## Surface energy and work function for films with (100) faces

We calculated the surface energy and work function of 11 films with (100) faces. The method was PBE, and the program was CP2K. The results are in the table.

| crystal | crystal structure | film | surface energy (J/m²) | work function (eV) |
|---|---|---|---|---|
| ZrWTe8(100) | P422 | 13.2 Å | 0.1 | 4.78 |
| SrAuSi3(100) | I4mm | 4.5 Å | 0.7 | 4.14 |
| PdIrSi2(100) | Pmn2_1 | 3.5 Å | 1.4 | 4.64 |
| Al4CuRu(100) | I422 | 9.0 Å | 1.6 | 4.35 |
| Ti3Nb(100) | I4/mmm | 6.0 Å | 1.7 | 3.86 |
| CoNiSi2(100) | Pmn2_1 | 9.5 Å | 2.0 | 4.60 |
| WMoSi4(100) | Cmmm | 11.4 Å | 2.3 | 4.34 |
| Zr2Ti3N5(100) | C2/m | 18.0 Å | 2.6 | 3.64 |
| WSi2(100) | I4/mmm | 8.1 Å | 2.7 | 5.04 |
| NiRu5(100) | Pmn2_1 | 6.8 Å | 3.0 | 4.47 |
| FeCoB2(100) | Pmn2_1 | 7.5 Å | 3.1 | 4.91 |

Work function and surface energy showed no clear relation in this table. Of all the crystals, FeCoB2(100) reached the highest surface energy: 3.1 J/m². ZrWTe8(100) had the lowest surface energy: 0.1 J/m².